For 13 crystals that contain tin, the lattice thermal conductivity at 300 K and mean nearest-neighbour distance were calculated with PET-OMAD-S. The calculations were done in UPET. The table shows the results. The mean atomic mass follows from the formula alone. No calculation was needed for it.

```json
[
  {"crystal": "Si5Sn2Pb", "structure": "Cmm2", "mean atomic mass (u)": 73.1, "lattice thermal conductivity at 300 K (W/(m K))": 12, "mean nearest-neighbour distance (Å)": 2.480},
  {"crystal": "Sr6SnO8", "structure": "Fm-3m", "mean atomic mass (u)": 51.5, "lattice thermal conductivity at 300 K (W/(m K))": 5, "mean nearest-neighbour distance (Å)": 2.342},
  {"crystal": "SnO2", "structure": "Pbcn", "mean atomic mass (u)": 50.2, "lattice thermal conductivity at 300 K (W/(m K))": 22, "mean nearest-neighbour distance (Å)": 2.041},
  {"crystal": "Ge11Sn3", "structure": "R3m", "mean atomic mass (u)": 82.5, "lattice thermal conductivity at 300 K (W/(m K))": 11, "mean nearest-neighbour distance (Å)": 2.503},
  {"crystal": "Si7Sn", "structure": "Amm2", "mean atomic mass (u)": 39.4, "lattice thermal conductivity at 300 K (W/(m K))": 31, "mean nearest-neighbour distance (Å)": 2.378},
  {"crystal": "Si5GeSn2", "structure": "Cmm2", "mean atomic mass (u)": 56.3, "lattice thermal conductivity at 300 K (W/(m K))": 24, "mean nearest-neighbour distance (Å)": 2.437},
  {"crystal": "TiSnO4", "structure": "I-4m2", "mean atomic mass (u)": 38.4, "lattice thermal conductivity at 300 K (W/(m K))": 6, "mean nearest-neighbour distance (Å)": 1.985},
  {"crystal": "SnO2", "structure": "rutile", "mean atomic mass (u)": 50.2, "lattice thermal conductivity at 300 K (W/(m K))": 37, "mean nearest-neighbour distance (Å)": 2.067},
  {"crystal": "SiSn3O8", "structure": "Cmmm", "mean atomic mass (u)": 42.7, "lattice thermal conductivity at 300 K (W/(m K))": 23, "mean nearest-neighbour distance (Å)": 1.908},
  {"crystal": "Mg3ZnSn2O8", "structure": "R-3m", "mean atomic mass (u)": 36.0, "lattice thermal conductivity at 300 K (W/(m K))": 16, "mean nearest-neighbour distance (Å)": 2.006},
  {"crystal": "SrSnB2O6", "structure": "R-3", "mean atomic mass (u)": 32.4, "lattice thermal conductivity at 300 K (W/(m K))": 6, "mean nearest-neighbour distance (Å)": 1.563},
  {"crystal": "Si7Sn", "structure": "Pmm2", "mean atomic mass (u)": 39.4, "lattice thermal conductivity at 300 K (W/(m K))": 28, "mean nearest-neighbour distance (Å)": 2.378},
  {"crystal": "MgAg2SnTe4", "structure": "I-42m", "mean atomic mass (u)": 108.6, "lattice thermal conductivity at 300 K (W/(m K))": 1, "mean nearest-neighbour distance (Å)": 2.757}
]
```

- The table spans values of the lattice thermal conductivity at 300 K from 1 W/(m K) to 37 W/(m K). The top value is found for SnO2 (rutile). The bottom value is found for MgAg2SnTe4.
- There is no obvious pattern linking the mean atomic mass to the lattice thermal conductivity at 300 K in these data.
- I split the table into two groups. The 5 crystals that contain silicon have a mean lattice thermal conductivity at 300 K of 24 W/(m K). For the rest, the mean is 13 W/(m K).

The calculations say nothing about whether a crystal can be made. Some of the crystals in this list are only on paper.